I calculated the mean nearest-neighbour distance and formation energy of 11 crystals that contain tungsten with PET-MAD-S 1.6, using UPET 0.3.1, and put the results in the table below.

```
crystal	mean nearest-neighbour distance (Å)	formation energy (eV/atom)
Ta2WN3 (P-62m)	2.05	-1.025
WMoN2 (Imm2)	2.17	-0.319
Hf3Al2WC2 (P3m1)	2.37	-0.609
WAs2 (Cmc2_1)	2.48	-0.029
TaWMo2As4 (Pmm2)	2.56	-0.241
WSiGe (P4/nmm)	2.60	-0.079
TaNbW2Si6Ge2 (Pm)	2.63	-0.269
Al5CuW2 (P4/mmm)	2.66	-0.157
AlW3 (Immm)	2.67	0.027
WMo2 (P-3m1)	2.74	-0.001
TiAl2W (P3m1)	2.77	0.038
```

TiAl2W has the largest mean nearest-neighbour distance in the table at 2.77 Å, and Ta2WN3 has the smallest mean nearest-neighbour distance at 2.05 Å. The formation energy and the mean nearest-neighbour distance follow each other fairly well: a higher formation energy mostly means a larger mean nearest-neighbour distance, with some exceptions. It doesn't hold for every pair. For WAs2 I get a formation energy of -0.029 eV/atom and a mean nearest-neighbour distance of 2.48 Å, for TaNbW2Si6Ge2 a formation energy of -0.269 eV/atom and a mean nearest-neighbour distance of 2.63 Å, so WAs2 has the higher formation energy but its mean nearest-neighbour distance is smaller.